### Minimum optical phonon frequency, volume per atom and maximum zone-centre phonon frequency without LO shift for crystals of space group Pmm2

The table below lists the minimum optical phonon frequency, volume per atom and maximum zone-centre phonon frequency without LO shift of 7 crystals of space group Pmm2, calculated with r2SCAN in VASP 6.6.1. Note that the mean atomic mass column comes from the chemical formula, not from the calculations.

| crystal | min. optical phonon at Γ (cm⁻¹) | mean atomic mass (u) | volume per atom (Å³) | max. phonon at Γ, no LO shift (cm⁻¹) |
|---|---|---|---|---|
| ScCuSeO | 69.2 | 50.87 | 16.100 | 437.04 |
| TaWN2 | 140.4 | 98.20 | 10.521 | 603.50 |
| Al4Sb2AsP | 67.3 | 57.17 | 25.364 | 389.33 |
| ScAl3N4 | 189.0 | 22.74 | 11.359 | 762.47 |
| GaIn3As3P | 48.3 | 83.74 | 26.291 | 320.64 |
| Si2GeSn | 85.4 | 61.88 | 24.122 | 450.71 |
| TaNb3Sb2As2 | 57.5 | 106.63 | 19.442 | 252.13 |

The largest volume per atom in the table belongs to GaIn3As3P (26.291 Å³), and the smallest to TaWN2 (10.521 Å³). As a rule, though not without exceptions, a higher minimum optical phonon frequency goes together with a smaller volume per atom in this table.

Compare Al4Sb2AsP with TaNb3Sb2As2. The minimum optical phonon frequency is 67.3 cm⁻¹ for Al4Sb2AsP and 57.5 cm⁻¹ for TaNb3Sb2As2, so it is higher for Al4Sb2AsP, yet the volume per atom of Al4Sb2AsP, 25.364 Å³, is larger than the 19.442 Å³ of TaNb3Sb2As2. Of the crystals listed, 3 contain arsenic. Their mean volume per atom is 23.699 Å³, while the others have a mean of 15.526 Å³. It should be kept in mind that such calculations do not show whether every one of these crystals can be made. Some are known only as hypothetical structures.